For 19 films with (010) faces that contain silicon, the table gives the mean nearest-neighbour distance and surface energy as calculated with PET-MAD-S 1.6 in UPET.

| crystal | crystal structure | film | mean nearest-neighbour distance (Å) | surface energy (J/m²) |
|---|---|---|---|---|
| SiGeO4(010) | Cmmm | 6.1 Å | 1.772 | 0.979 |
| PdPtSi2(010) | P2_1/m | 5.3 Å | 2.394 | 1.497 |
| ZrTiSi2(010) | P2_1/m | 7.4 Å | 2.503 | 1.978 |
| TiIrSi2(010) | P2_1/m | 4.0 Å | 2.486 | 1.625 |
| TiSi2(010) | Fddd | 4.1 Å | 2.457 | 2.022 |
| TiNbSi4(010) | Amm2 | 7.1 Å | 2.464 | 2.157 |
| ZrHfSi2(010) | P2_1/m | 5.7 Å | 2.530 | 1.977 |
| TaNbSi2(010) | Amm2 | 9.8 Å | 2.573 | 2.324 |
| Sc2Pt3Si2(010) | Pbam | 8.7 Å | 2.539 | 1.871 |
| ZrSi(010) | Cmcm | 14.8 Å | 2.607 | 2.023 |
| HfTaSi(010) | Amm2 | 7.1 Å | 2.641 | 2.195 |
| TiTaSiGe(010) | Cm | 3.6 Å | 2.526 | 1.808 |
| W2MoSi3Ge3(010) | Cm | 4.6 Å | 2.521 | 1.860 |
| Ti2SiGe(010) | P2_1/m | 3.6 Å | 2.521 | 1.747 |
| HfTiSi4(010) | Amm2 | 7.2 Å | 2.478 | 2.128 |
| LaSi(010) | Pnma | 8.0 Å | 2.743 | 0.993 |
| TaIrSi(010) | Pnma | 5.7 Å | 2.438 | 2.967 |
| NiPtSi2(010) | Pmc2_1 | 11.7 Å | 2.314 | 2.279 |
| W3Si4Ge2(010) | C2/m | 6.8 Å | 2.565 | 1.959 |

- Of all entries, TaIrSi(010) shows the highest surface energy (2.967 J/m²), while SiGeO4(010) shows the lowest surface energy (0.979 J/m²).
- The surface energy does not follow the mean nearest-neighbour distance in any clear way across these crystals.
- TiNbSi4(010) and TaIrSi(010) have nearly the same mean nearest-neighbour distance, 2.464 Å and 2.438 Å, yet their surface energy differs clearly: 2.157 J/m² against 2.967 J/m².